Transverse speed of sound, volume per atom and elastic constant C11 of crystals of space group P3m1 that contain lead, calculated

The table below lists transverse speed of sound, volume per atom and elastic constant C11 for 15 crystals of space group P3m1 that contain lead. All values were calculated with PET-OMat-S in UPET 0.3.1.

```
crystal,transverse speed of sound (km/s),volume per atom (Å³),C11 (GPa)
Si5Pb,2.942,23.35,118.3
Sn2PbTe2Se,1.426,32.16,58.1
Si3Ge2PbC2,3.115,18.07,146.6
MgSnPbS3,2.321,23.24,85.9
Si4PbC5,4.940,11.93,358.5
Sn2PbC3,3.140,17.24,223.6
Ge2PbC3,3.556,14.34,266.7
TiCo6Si3Pb3,1.988,14.73,177.3
Pb3TeSeS,1.660,30.70,70.5
Si5Ge6Pb,2.812,23.53,112.8
Si5Ge5Pb2,2.496,25.06,102.7
Li18Si3Pb5,1.966,18.15,54.6
Pb4TeSeS2,1.047,37.64,44.3
Si5PbC6,5.200,11.68,368.3
Ge6SnPb,1.675,27.34,71.9
```

Crystals with a larger volume per atom mostly have a lower elastic constant C11. An exception: Si5Ge5Pb2 has a larger volume per atom than Li18Si3Pb5 (25.06 Å³, 18.15 Å³), but a higher elastic constant C11 (102.7 GPa, 54.6 GPa).